Mean nearest-neighbour distance and density of states near the Fermi level of crystals that contain iridium

We ran r2SCAN calculations in VASP for 10 crystals that contain iridium, and the table gives their mean nearest-neighbour distance and density of states near the Fermi level.

```
crystal,structure,mean nearest-neighbour distance (Å),DOS within 0.2 eV of the Fermi level (states/eV per atom)
SrIr2,cubic Laves,2.88,0.96
TaNbIr2,P4/mmm,2.79,0.76
PdIr,R-3m,2.70,1.20
TaIr2,P6_422,2.68,0.89
Ta5NbPtIr,Pmm2,2.64,0.70
TaAlCoIr,P4mm,2.55,0.57
CoCu4IrWMo,Amm2,2.49,0.88
Mn6PtIr,P-6m2,2.40,0.72
Ni3IrSiGe3,Pm,2.35,0.28
Ir2N,antifluorite,2.31,0.62
```

For the density of states near the Fermi level, the two ends of the table are Ni3IrSiGe3 at 0.28 states/eV per atom and PdIr at 1.20 states/eV per atom. In most pairs, the crystal with the larger mean nearest-neighbour distance also has the higher density of states near the Fermi level. The tendency does not hold for TaNbIr2 and TaIr2. The mean nearest-neighbour distance of TaNbIr2 is larger, at 2.79 Å against 2.68 Å, but its density of states near the Fermi level is lower: 0.76 states/eV per atom against 0.89 states/eV per atom.